Results for the transverse speed of sound and formation energy of crystals of space group I-42d

Using UPET 0.3.1 and PET-MAD-S 1.6, we determined the transverse speed of sound and formation energy of 12 crystals of space group I-42d. The table summarizes these results.

| crystal | transverse speed of sound (km/s) | formation energy (eV/atom) |
|---|---|---|
| TlAgSe2 | 1.289 | -0.26 |
| AgInTe2 | 1.361 | -0.38 |
| ScAgS2 | 1.409 | -1.32 |
| CdSnBi2 | 1.426 | 0.04 |
| NaAlTe2 | 1.456 | -0.85 |
| CdSnSb2 | 1.836 | -0.09 |
| CdSnAs2 | 1.982 | -0.20 |
| CdSnP2 | 2.339 | -0.18 |
| CuSiP2 | 2.690 | -0.18 |
| BeGeAs2 | 3.256 | -0.24 |
| Hf2GeN4 | 3.300 | -1.26 |
| AgPN2 | 3.540 | -0.20 |

The calculations placed AgPN2 at the top of the range in transverse speed of sound, with 3.540 km/s, and TlAgSe2 at the bottom, with 1.289 km/s. The values gave no indication of a clear link between the formation energy and the transverse speed of sound. Along the series CdSnP2 2.339 km/s, CdSnAs2 1.982 km/s, CdSnSb2 1.836 km/s, CdSnBi2 1.426 km/s, in which one element was replaced by the next one down its group, the transverse speed of sound fell at every step. The 3 crystals that contain phosphorus had a mean transverse speed of sound of 2.856 km/s, compared with 1.924 km/s for the others.